# The density of states near the Fermi level and outward shift of the neighbours of tin vacancies as calculated

Here we gather the calculated density of states near the Fermi level and outward shift of the neighbours of 9 tin vacancies. Every value was obtained with PBE using the unnamed code.

<table>
<tr><th>crystal</th><th>crystal structure</th><th>defect</th><th>DOS within 0.4 eV of the Fermi level (states/eV per atom)</th><th>mean outward shift of neighbours (Å)</th></tr>
<tr><td>Co3Ag3Sn2</td><td>R-3m</td><td>Sn vacancy, cell of 31 atoms</td><td>0.90</td><td>0.0</td></tr>
<tr><td>Zr5CuSn3</td><td>P6_3/mcm</td><td>Sn vacancy, cell of 35 atoms</td><td>0.90</td><td>-0.1</td></tr>
<tr><td>AuPdSn8</td><td>C222</td><td>Sn vacancy (site 2 of 2), cell of 29 atoms</td><td>0.46</td><td>0.0</td></tr>
<tr><td>ZrSnTe4</td><td>–</td><td>Sn vacancy, sheet, cell of 35 atoms</td><td>0.35</td><td>-0.1</td></tr>
<tr><td>Mg2Sn2As3</td><td>R3m</td><td>Sn vacancy (3-fold site), cell of 27 atoms</td><td>0.35</td><td>-0.2</td></tr>
<tr><td>AlAg6Sn</td><td>Pmm2</td><td>Sn vacancy, cell of 31 atoms</td><td>0.32</td><td>-0.1</td></tr>
<tr><td>InAg6Sn</td><td>Pmm2</td><td>Sn vacancy, cell of 31 atoms</td><td>0.28</td><td>-0.1</td></tr>
<tr><td>Si2Ge5Sn</td><td>P3m1</td><td>Sn vacancy, cell of 31 atoms</td><td>0.24</td><td>-0.5</td></tr>
<tr><td>Si2GeSn</td><td>R3m</td><td>Sn vacancy, cell of 51 atoms</td><td>0.17</td><td>-0.5</td></tr>
</table>

On the whole, the outward shift of the neighbours and the density of states near the Fermi level rise together: where the outward shift of the neighbours is larger, the density of states near the Fermi level is mostly higher too, with some exceptions. A counterexample is provided by the Sn vacancy in InAg6Sn, whose outward shift of the neighbours of -0.1 Å is larger than the -0.2 Å of the Sn vacancy in Mg2Sn2As3, while its density of states near the Fermi level (0.28 states/eV per atom) is nevertheless lower than the 0.35 states/eV per atom of the Sn vacancy in Mg2Sn2As3.